# Table of mean nearest-neighbour distance, band gap, formation energy and density for crystals that contain barium

GPAW calculations at the WC level gave the mean nearest-neighbour distance, band gap, formation energy and density of the 8 crystals that contain barium listed here.

| crystal | mean nearest-neighbour distance (Å) | band gap (eV) | formation energy (eV/atom) | density (g/cm³) |
|---|---|---|---|---|
| BaBeTe2 (R-3m) | 2.9619 | 0.514 | -0.621 | 5.7 |
| BaZrSnPbO6 (F-43m) | 2.2278 | 3.119 | -2.432 | 7.7 |
| Ba3SnO4 (Amm2) | 2.4297 | 1.481 | -2.287 | 6.2 |
| BaTiSe3 (Amm2) | 2.6112 | 0.000 | -1.461 | 5.6 |
| Ba2ZnWO6 (Fm-3m) | 2.1348 | 2.971 | -2.523 | 7.8 |
| Ba3CdO4 (Amm2) | 2.4554 | 0.209 | -2.108 | 6.1 |
| BaSrZnWO6 (F-43m) | 2.1205 | 2.915 | -2.516 | 7.4 |
| BaSrTi2O6 (R3m) | 2.0677 | 2.065 | -3.208 | 5.6 |

Crystals with a larger band gap mostly have a higher density. One exception: BaSrTi2O6 has a larger band gap than Ba3CdO4 (2.065 eV against 0.209 eV), while its density is lower (5.6 g/cm³ against 6.1 g/cm³).

As is usual for WC, the calculated band gaps are expected to be smaller than measured ones. The calculations say nothing about whether all of these crystals can be made. Some have been described only on paper.